### Computed electron affinity, band gap and mean nearest-neighbour distance of films with (100) faces that contain oxygen

The following data cover 9 films with (100) faces that contain oxygen. For each, the table gives the electron affinity, band gap and mean nearest-neighbour distance, calculated with r2SCAN in VASP.

| crystal | crystal structure | film | electron affinity (eV) | band gap (eV) | mean nearest-neighbour distance (Å) |
|---|---|---|---|---|---|
| Sr2ZrTiO6(100) | I4/m | 8.4 Å | 2.89 | 3.4 | 2.0503 |
| Sr2TiSnO6(100) | I4/m | 11.2 Å | 3.37 | 3.2 | 2.0521 |
| LaLuO3(100) | P2_1/m | 11.9 Å | 1.69 | 3.7 | 2.2272 |
| Sr2MgWO6(100) | I4/m | 8.2 Å | 3.41 | 2.1 | 1.9868 |
| Mg4ZnO5(100) | C2/m | 4.3 Å | 3.67 | 0.8 | 1.8556 |
| BSbO4(100) | I-4 | 12.0 Å | 3.82 | 2.9 | 1.5206 |
| MnSeO3(100) | Pnma | 9.0 Å | 3.85 | 2.0 | 1.8060 |
| NaNO2(100) | Imm2 | 7.1 Å | 3.06 | 2.8 | 1.5348 |
| Hf2N2O(100) | C2/m | 11.1 Å | 2.66 | 2.2 | 2.0726 |

- Among these crystals the mean nearest-neighbour distance is largest for LaLuO3(100) and smallest for BSbO4(100), with values of 2.2272 Å and 1.5206 Å.
- As a rule, crystals with a larger electron affinity have a smaller mean nearest-neighbour distance, though the tendency is not strict.
- Sr2MgWO6(100) and NaNO2(100) show an exception. The electron affinity is larger for Sr2MgWO6(100) (3.41 eV, against 3.06 eV for NaNO2(100)), yet the mean nearest-neighbour distance of Sr2MgWO6(100) is larger: 1.9868 Å against 1.5348 Å.